The table lists density of states near the Fermi level, defect formation energy and maximum atomic spin moment for 10 point defects in crystals that contain nickel, calculated with PBEsol in Quantum ESPRESSO 7.5.

| crystal | crystal structure | defect | DOS within 0.4 eV of the Fermi level (states/eV per atom) | defect formation energy (eV) | max. spin moment of an atom (μB) |
|---|---|---|---|---|---|
| MnFeNi6 | Fm-3m | Ni-on-Fe antisite, cell of 32 atoms | 1.0 | 0.6 | 3.073 |
| FeCo2Ni4Pt | P-4m2 | Pt vacancy, cell of 31 atoms | 1.1 | 2.2 | 2.780 |
| FeNi | P4/mmm | Fe vacancy, −4.5% biaxial strain in the (001) plane, cell of 31 atoms | 0.9 | 1.6 | 2.632 |
| Al4CoNiRu2 | R-3m | Co-on-Al antisite (14-fold site), cell of 32 atoms | 0.4 | 2.3 | 1.900 |
| Ni2Pd | P-3m1 | Pd vacancy, cell of 26 atoms | 1.5 | 1.6 | 0.853 |
| NiPdGe | P4/nmm | Ni-on-Ge antisite, cell of 24 atoms | 0.5 | 2.3 | 0.830 |
| Ni7Ag | Fm-3m | Ag-on-Ni antisite (next to 2 Ag and 10 Ni), cell of 32 atoms | 1.5 | -0.5 | 0.653 |
| AlNi3 | Cu3Au type | Al vacancy, cell of 31 atoms | 1.1 | 2.1 | 0.401 |
| NiMoSi | half-Heusler | Ni vacancy, cell of 23 atoms | 0.9 | -1.5 | 0.270 |
| TiNi4Mo | F-43m | Ti vacancy, cell of 23 atoms | 1.4 | 3.5 | 0.264 |

No clear link between the maximum atomic spin moment and the density of states near the Fermi level is visible here.

The defect energies assume neutral defects and atoms exchanged with the pure elements.